**Calculated electron affinity and ionisation energy for films that contain arsenic**

Listed below are the electron affinity and ionisation energy of 16 films that contain arsenic. The values were calculated with VASP 6.6.1 at the PBEsol level. Prior to these calculations, all structures were relaxed with PBE.

| crystal | crystal structure | film | electron affinity (eV) | ionisation energy (eV) |
|---|---|---|---|---|
| Li3As(11-20) | P6/mmm | 4.5 Å | 2.346 | 3.426 |
| Na3AsS4(001) | P-42_1c | 18.0 Å | 4.293 | 5.896 |
| TaNbAsP(010) | Imm2 | 3.4 Å | 4.821 | 4.920 |
| Al2SbAs(11-20) | R3m | 6.3 Å | 5.018 | 5.103 |
| TiInAs2(11-20) | P3m1 | 6.3 Å | 4.839 | 4.923 |
| As2Te3(100) | C2/m | 20.9 Å | 4.375 | 4.851 |
| Ta2AsP(010) | Imm2 | 3.4 Å | 4.817 | 4.871 |
| B2SbAs(11-20) | P3m1 | 3.6 Å | 4.345 | 5.247 |
| Ga2AsP(11-20) | P3m1 | 4.0 Å | 3.824 | 5.661 |
| Al3AsP2(100) | I-4m2 | 3.9 Å | 3.804 | 5.809 |
| BAs(110) | zinc blende | 20.4 Å | 4.860 | 5.095 |
| AlGa2SbAs2(100) | Imm2 | 8.4 Å | 4.147 | 4.824 |
| TaAs(100) | I4_1md | 3.5 Å | 4.876 | 4.982 |
| InAs(110) | zinc blende | 17.5 Å | 4.551 | 4.844 |
| AlGa2As3(11-20) | P3m1 | 4.1 Å | 3.724 | 5.404 |
| AlAs(110) | zinc blende | 16.2 Å | 4.386 | 5.346 |

The ionisation energies are not ordered in any evident manner by the electron affinities. The highest ionisation energy is found for Na3AsS4(001) (5.896 eV), the lowest for Li3As(11-20) (3.426 eV).